For 12 crystals of four elements we calculated band gaps with r2SCAN+D3(BJ), using VASP, and collected the results in the table. Structural relaxation was done beforehand, with PBE+D3(BJ). Mean atomic masses are listed for reference. They follow from the formula alone.

```
crystal       structure  mean atomic mass (u)  band gap (eV)
CdPbTeSe            R3m                 131.5           1.00
Bi4Sb4Te5Se7       P2/m                 125.7           0.00
MgPbI2Br2          Pmm2                 107.5           2.50
Sb2TeSeS             Pm                  96.4           0.26
GaSbTeSe2            Cm                  95.4           0.00
Zn2Si2Te3Se3         Cm                  80.7           0.00
Ga3InSe2S2         P3m1                  68.3           1.38
GeSnSeS3             Pm                  61.1           0.73
Al3In3Sb2N4        P3m1                  60.4           0.00
Li2CuBr2Cl         P3m1                  45.4           2.77
GaB5Sb2N4          Amm2                  35.3           0.00
Al2GaBN4           Pmm2                  23.8           2.44
```

In this table, the band gap and the mean atomic mass are not related in any clear way. A mean band gap of 0.05 eV holds for the 5 crystals that contain antimony, compared with 1.55 eV for the others.